Films with (0001) faces, calculated density of states near the Fermi level and work function

For 15 films with (0001) faces, density of states near the Fermi level and work function were calculated with rSCAN using GPAW. The results are listed below. Geometries come from an earlier relaxation with PBEsol.

```
crystal	crystal structure	film	DOS within 0.2 eV of the Fermi level (states/eV per atom)	work function (eV)
PtRh2Si2(0001)	–	10 Å, Pt at the surface	0.26	4.872
Ag(0001)	P6_3/mmc	16.3 Å	0.28	4.585
Pt2Si3(0001)	P6_3/mmc	18.0 Å	0.28	4.383
Au(0001)	P6_3/mmc	16.7 Å	0.29	5.307
TaGeAs(0001)	–	9 Å, As at the surface	0.39	4.550
MgTl2(0001)	–	7 Å, Tl at the surface	0.40	3.719
MgAl2(0001)	CdI2 type	21.5 Å	0.41	4.109
In(0001)	P6_3/mmc	8.1 Å	0.47	4.052
Rh3Si2(0001)	–	10 Å, Rh at the surface	0.53	4.654
NbSi2(0001)	P6_222	10.9 Å	0.70	4.120
Co(0001)	hcp	17.8 Å	0.71	5.103
NbGe2(0001)	P6_222	11.3 Å	0.72	4.310
TaGe2(0001)	–	9 Å, Ge at the surface	0.76	4.454
Rh(0001)	hcp	6.5 Å	1.98	5.333
Sc(0001)	hcp	5.1 Å	2.58	3.697
```

Across these crystals, density of states near the Fermi level and work function vary without a clear connection.